Calculated substitution energy and distance to the site's neighbours of point defects in crystals that contain aluminium

The following table gives substitution energy and distance to the site's neighbours for 14 point defects in crystals that contain aluminium. The values were obtained from MACE-MPA-0 calculations performed with MACE.

<table>
<tr><th>crystal</th><th>crystal structure</th><th>defect</th><th>substitution energy (eV)</th><th>mean distance to neighbours (Å)</th></tr>
<tr><td>MgAl2O4</td><td>Imma</td><td>Zn-doped, cell of 28 atoms</td><td>4.88</td><td>2.1025</td></tr>
<tr><td>AlB2N3</td><td>I-4m2</td><td>Ge-doped, cell of 30 atoms</td><td>3.45</td><td>1.8413</td></tr>
<tr><td>Zn2Al3GaO8</td><td>R-3m</td><td>Cu-doped, cell of 28 atoms</td><td>2.51</td><td>1.9893</td></tr>
<tr><td>AlNi</td><td>CsCl type</td><td>Si-doped, cell of 32 atoms</td><td>2.25</td><td>2.5751</td></tr>
<tr><td>ScAl3N4</td><td>Cm</td><td>Mg-doped, cell of 32 atoms</td><td>1.93</td><td>2.0473</td></tr>
<tr><td>AlCu</td><td>C2/m</td><td>In-doped, cell of 30 atoms</td><td>0.96</td><td>2.8024</td></tr>
<tr><td>MnAlCo2</td><td>Heusler</td><td>Cu-doped, cell of 32 atoms</td><td>0.84</td><td>2.4886</td></tr>
<tr><td>Nb2AlC</td><td>P6_3/mmc</td><td>Zn-doped, cell of 32 atoms</td><td>0.76</td><td>3.0119</td></tr>
<tr><td>Zr4Al2CN</td><td>P-3m1</td><td>P-doped, cell of 32 atoms</td><td>0.37</td><td>2.4558</td></tr>
<tr><td>LiAl2Pd</td><td>Heusler</td><td>Mn-doped, cell of 32 atoms</td><td>0.29</td><td>2.6059</td></tr>
<tr><td>YAl2</td><td>cubic Laves</td><td>La-doped, cell of 24 atoms</td><td>0.23</td><td>3.3399</td></tr>
<tr><td>Al2Cu</td><td>I4/mcm</td><td>Zn-doped, cell of 24 atoms</td><td>0.17</td><td>2.9422</td></tr>
<tr><td>CaAl2</td><td>cubic Laves</td><td>Ga-doped, cell of 24 atoms</td><td>-0.23</td><td>2.8245</td></tr>
<tr><td>Al5Ag</td><td>P2/m</td><td>Ti-doped, cell of 36 atoms</td><td>-1.11</td><td>2.8268</td></tr>
</table>

A higher substitution energy is, for the most part, accompanied by a smaller distance to the site's neighbours. In-doped AlCu and P-doped Zr4Al2CN run against this tendency. The substitution energy of In-doped AlCu is higher (0.96 eV against 0.37 eV), yet its distance to the site's neighbours is larger (2.8024 Å against 2.4558 Å).

All defects are neutral, and their energies refer to atoms exchanged with the pure elements.